# Crystals that contain gallium: volume per atom and density

For 6 crystals that contain gallium we calculated the volume per atom and density with PBE in the unnamed code, and the table collects those values. The mean atomic mass isn't something we calculated. It follows directly from the formula.

| crystal | volume per atom (Å³) | mean atomic mass (u) | density (g/cm³) |
|---|---|---|---|
| GaPdC2N2 (P6/mmm) | 13.65 | 38.03 | 4.627 |
| GaInO (P4/mmm) | 23.45 | 66.85 | 4.734 |
| Ga2InO (R-3m) | 22.23 | 67.57 | 5.047 |
| GaSb (P4_12_12) | 29.52 | 95.74 | 5.385 |
| Ga3C (Fm-3m) | 15.62 | 55.29 | 5.878 |
| Ga2Cd (antifluorite) | 23.04 | 83.95 | 6.051 |

A crystal with a higher mean atomic mass here usually also has a larger volume per atom, though it isn't a strict rule. Against the trend, Ga2InO has a higher mean atomic mass than GaInO, 67.57 u against 66.85 u, and a volume per atom that is smaller, 22.23 Å³ against 23.45 Å³.